# Results on band gaps for crystals that contain strontium

For 13 crystals that contain strontium, the band gaps have been calculated with MS2, using VASP. The results are collected in the table below. Before the present calculations, PBE had been used to relax the crystal structures. The mean atomic mass is given by the composition and is therefore independent of the calculations reported here.

| crystal | mean atomic mass (u) | band gap (eV) |
|---|---|---|
| SrPb3 (Cu3Au type) | 177.3 | 0.00 |
| Sr2ZrTiO6 (P4/mmm) | 41.0 | 2.66 |
| Sr2Hf2Pb2As (Cc) | 145.9 | 0.00 |
| Sr2HfSnO6 (P4/mmm) | 56.8 | 2.74 |
| Sr2HfPbO6 (Pmm2) | 65.7 | 0.85 |
| Sr2TlAgO4 (P4/mmm) | 68.9 | 0.00 |
| Sr2ZrTiO6 (I4/m) | 41.0 | 2.94 |
| Sr2TiSnO6 (P4/mmm) | 43.8 | 2.99 |
| Sr2HfTiO6 (Amm2) | 49.8 | 3.07 |
| Sr2ZrRuO6 (I4/m) | 46.4 | 0.00 |
| Sr2ZrHfO6 (C2/m) | 54.1 | 3.99 |
| SrSn3 (Cu3Au type) | 110.9 | 0.00 |
| SrZrAu2Se4 (Imm2) | 111.1 | 0.00 |

Averaged over the 9 crystals that contain oxygen, the band gap is 2.14 eV. For the remaining crystals the mean is 0.00 eV. In general, the larger the band gap, the lower the mean atomic mass, with some exceptions.

This does not hold for Sr2ZrHfO6 and Sr2ZrTiO6 (P4/mmm). The band gap is 3.99 eV for Sr2ZrHfO6 and 2.66 eV for Sr2ZrTiO6 (P4/mmm), while the mean atomic mass is 54.1 u and 41.0 u, so the mean atomic mass of Sr2ZrHfO6 is higher. The tendency is not followed by Sr2HfPbO6 and Sr2ZrRuO6 either. For Sr2HfPbO6 the band gap is 0.85 eV and for Sr2ZrRuO6 it is 0.00 eV, so that Sr2HfPbO6 has the larger band gap. Its mean atomic mass, however, is higher: 65.7 u for Sr2HfPbO6 against 46.4 u for Sr2ZrRuO6.